For 6 crystals of space group P4/mmm that contain nitrogen, the table gives lattice parameter a and minimum optical phonon frequency. Everything in it was computed with WC in SIESTA 5.4.2.

| crystal | a (Å) | min. optical phonon at Γ (cm⁻¹) |
|---|---|---|
| Cd3BN3 | 3.32 | 51.8 |
| ZrTiN2 | 3.13 | 226.6 |
| Mg3BN3 | 3.10 | 148.4 |
| TiNbCN | 3.09 | 235.9 |
| TiTaCN | 3.08 | 217.7 |
| TiVCN | 2.95 | 253.0 |

The minimum optical phonon frequency and the lattice parameter a tend to move in opposite directions here. Where the minimum optical phonon frequency is higher, the lattice parameter a is usually smaller. ZrTiN2 and Mg3BN3 go against it. The minimum optical phonon frequency of ZrTiN2 is higher than that of Mg3BN3 (226.6 cm⁻¹ and 148.4 cm⁻¹), but the lattice parameter a of ZrTiN2 is larger: 3.13 Å compared with 3.10 Å. The series TiVCN 2.95 Å, TiNbCN 3.09 Å, TiTaCN 3.08 Å swaps one element for the next one down its group, and the lattice parameter a goes up at some steps and down at others. The mean lattice parameter a is 3.04 Å among the 3 crystals that contain carbon and 3.18 Å among the remaining ones.